# Minimum direct gap, mean nearest-neighbour distance and surface energy across films with (100) faces that contain sulfur

Below are the minimum direct gap, mean nearest-neighbour distance and surface energy of 10 films with (100) faces that contain sulfur, each calculated with PBE using Quantum ESPRESSO.

| crystal | crystal structure | film | minimum direct gap (eV) | mean nearest-neighbour distance (Å) | surface energy (J/m²) |
|---|---|---|---|---|---|
| CuBiSCl2(100) | Cmcm | 8.0 Å | 0.92 | 2.50 | 0.192 |
| In2SeS(100) | Pmn2_1 | 4.1 Å | 1.33 | 2.56 | 0.182 |
| Cs2S3(100) | Cmc2_1 | 3.9 Å | 1.58 | 2.56 | 0.175 |
| Zn4CdS5(100) | I-4m2 | 7.8 Å | 2.04 | 2.33 | 0.385 |
| Zn5TeS4(100) | I-4m2 | 6.0 Å | 1.34 | 2.34 | 0.368 |
| Pb4TeS3(100) | C2/m | 14.2 Å | 1.40 | 2.80 | 0.333 |
| Zn2CdS3(100) | I-4m2 | 5.9 Å | 1.98 | 2.35 | 0.418 |
| Pb5TeS4(100) | C2/m | 12.4 Å | 0.81 | 2.82 | 0.318 |
| PdPtS2(100) | P2/m | 9.2 Å | 0.42 | 2.30 | 0.576 |
| SnPb4SeS4(100) | I4mm | 8.5 Å | 1.26 | 2.76 | 0.212 |

There is no evident trend connecting the mean nearest-neighbour distance with the minimum direct gap in these data.